The following table gives the defect formation energy and maximum shift of a host atom for 8 point defects in crystals that contain sulfur. The values are results of MACE-MPA-0 calculations run in MACE.

| crystal | crystal structure | defect | defect formation energy (eV) | max. shift of a host atom (Å) |
|---|---|---|---|---|
| Zn2SeS | P3m1 | Zn vacancy (site 4 of 6), cell of 47 atoms | 2.90 | 0.1 |
| Sn2SeS | R-3m | Sn vacancy, cell of 27 atoms | 0.36 | 0.3 |
| AlGaS3 | C2/m | S-on-Al antisite, cell of 30 atoms | 4.66 | 0.3 |
| CdPb2SeS2 | P-3m1 | Se vacancy, cell of 23 atoms | 1.79 | 0.3 |
| Al4TeSeS2 | – | Se vacancy, sheet, cell of 31 atoms | 3.21 | 0.4 |
| Sc2SO2 | P6_3/mmc | S interstitial, cell of 31 atoms | 3.16 | 1.0 |
| Zn3CdS4 | P3m1 | S interstitial, cell of 33 atoms | 1.65 | 1.2 |
| NiS | NiAs type | Ni interstitial, cell of 37 atoms | 0.57 | 1.3 |

- Among the entries, the S-on-Al antisite in AlGaS3 has the highest defect formation energy, at 4.66 eV, and the Sn vacancy in Sn2SeS has the lowest defect formation energy, at 0.36 eV.
- For the crystals considered here, the defect formation energy and the maximum shift of a host atom vary largely independently of each other.
- With a defect formation energy of 3.21 eV, the Se vacancy in Al4TeSeS2 is nearly matched by the S interstitial in Sc2SO2 (3.16 eV) in this respect, yet the maximum shift of a host atom differs markedly, being 0.4 Å for the Se vacancy in Al4TeSeS2 and 1.0 Å for the S interstitial in Sc2SO2.

Only neutral defects are treated, and the pure elements serve as the reservoir for exchanged atoms.